The table below lists lattice parameter a and density for 8 crystals of space group P-3m1 that contain nitrogen, calculated with PET-MAD-S 1.6 in UPET 0.3.1. The mean atomic mass is not a calculated result. It follows from the formula.

| crystal | a (Å) | mean atomic mass (u) | density (g/cm³) |
|---|---|---|---|
| Ti4Al2CN | 3.0329 | 33.9 | 4.166 |
| AlMoN2 | 2.8181 | 37.7 | 6.853 |
| CrMoN2 | 2.7801 | 44.0 | 8.081 |
| Zr2SN2 | 3.6191 | 48.5 | 5.530 |
| HfNb2N3 | 3.2053 | 67.7 | 10.091 |
| Zr4Mo2CN | 3.2139 | 72.9 | 7.423 |
| Zr4Mo2NO | 3.2202 | 73.4 | 7.559 |
| Hf4Al2CN | 3.2385 | 99.2 | 10.296 |

Of all entries, Zr2SN2 shows the largest lattice parameter a and CrMoN2 the smallest: 3.6191 Å against 2.7801 Å. In most pairs of crystals, the one with the larger lattice parameter a also has the higher mean atomic mass. An exception: Ti4Al2CN has a lattice parameter a of 3.0329 Å against 2.7801 Å for CrMoN2, so the larger value, but a mean atomic mass of 33.9 u against 44.0 u, which is lower. Zr2SN2 and Zr4Mo2CN also break the tendency. Zr2SN2 has the larger lattice parameter a of the two, 3.6191 Å against 3.2139 Å, but its mean atomic mass of 48.5 u is lower than the 72.9 u of Zr4Mo2CN. Averaged over the 3 crystals that contain zirconium, lattice parameter a is 3.3511 Å. Over the other crystals it is 3.0150 Å. The lattice parameter a of HfNb2N3 is 3.2053 Å, close to 3.2385 Å for Hf4Al2CN. Their mean atomic mass values, 67.7 u and 99.2 u, are clearly apart.